# Point defects in crystals that contain copper: density of states near the Fermi level and distance to the site's neighbours

The table below lists the density of states near the Fermi level and distance to the site's neighbours of 9 point defects in crystals that contain copper, as calculated with r2SCAN in the unnamed code.

<table>
<tr><th>crystal</th><th>crystal structure</th><th>defect</th><th>DOS within 0.4 eV of the Fermi level (states/eV per atom)</th><th>mean distance to neighbours (Å)</th></tr>
<tr><td>KCu4S3</td><td>P4/mmm</td><td>Ba-doped, cell of 32 atoms</td><td>0.437</td><td>3.57</td></tr>
<tr><td>Al2Cu</td><td>I4/mcm</td><td>6.25% Na</td><td>0.329</td><td>3.02</td></tr>
<tr><td>CuPt</td><td>R-3m</td><td>Au-doped, cell of 32 atoms</td><td>0.457</td><td>2.71</td></tr>
<tr><td>HfCu2P2</td><td>P-3m1</td><td>Ta-doped, cell of 30 atoms</td><td>0.206</td><td>2.61</td></tr>
<tr><td>Cu</td><td>fcc</td><td>Mo-doped, cell of 27 atoms</td><td>0.393</td><td>2.58</td></tr>
<tr><td>CuSn3O4</td><td>–</td><td>P-doped, sheet, cell of 32 atoms</td><td>0.324</td><td>2.58</td></tr>
<tr><td>Cu3AsS4</td><td>I-42m</td><td>Ge-doped, cell of 32 atoms</td><td>0.315</td><td>2.25</td></tr>
<tr><td>CaCuO2</td><td>P4/mmm</td><td>F-doped, cell of 32 atoms</td><td>0.160</td><td>2.01</td></tr>
<tr><td>Ba2CuO3</td><td>Immm</td><td>16.7% N</td><td>0.280</td><td>1.85</td></tr>
</table>

A tendency can be seen in the table: a higher density of states near the Fermi level mostly comes with a larger distance to the site's neighbours. Not every pair follows this pattern. For Ge-doped Cu3AsS4 the density of states near the Fermi level is 0.315 states/eV per atom and for Ta-doped HfCu2P2 it is 0.206 states/eV per atom, so Ge-doped Cu3AsS4 has the higher density of states near the Fermi level, yet the distance to the site's neighbours of Ge-doped Cu3AsS4, 2.25 Å, is smaller than the 2.61 Å of Ta-doped HfCu2P2.